### Computed mean nearest-neighbour distance, density and density of states near the Fermi level for crystals of space group Cmmm

In VASP, with PBEsol, the mean nearest-neighbour distance, density and density of states near the Fermi level were calculated for 11 crystals of space group Cmmm, and the table reports the results.

| crystal | mean nearest-neighbour distance (Å) | density (g/cm³) | DOS within 0.2 eV of the Fermi level (states/eV per atom) |
|---|---|---|---|
| Cd3SnS4 | 2.715 | 5.9 | 0.1 |
| YZr2InN4 | 2.302 | 7.3 | 0.2 |
| LuMgScGe2 | 2.670 | 6.6 | 0.3 |
| HfWSi4 | 2.663 | 9.1 | 0.3 |
| Zr3TiN4 | 2.215 | 7.0 | 0.4 |
| Zn4Ni3Ag | 2.510 | 9.1 | 0.4 |
| Al4CoNiRu2 | 2.511 | 7.2 | 0.5 |
| PtRhO4 | 1.960 | 9.5 | 0.7 |
| Mn3Zn4Ag | 2.604 | 8.2 | 0.7 |
| NbRe3 | 2.678 | 17.8 | 1.0 |
| MnPd7 | 2.705 | 11.5 | 1.5 |

Among these crystals, NbRe3 has the highest density, at 17.8 g/cm³, while Cd3SnS4 has the lowest, at 5.9 g/cm³. The density and the density of states near the Fermi level tend to rise together: crystals with a higher density mostly show a higher density of states near the Fermi level. With a density of 9.1 g/cm³, HfWSi4 exceeds Al4CoNiRu2 (7.2 g/cm³) in this respect, yet the density of states near the Fermi level of HfWSi4, 0.3 states/eV per atom, is lower than that of Al4CoNiRu2, 0.5 states/eV per atom.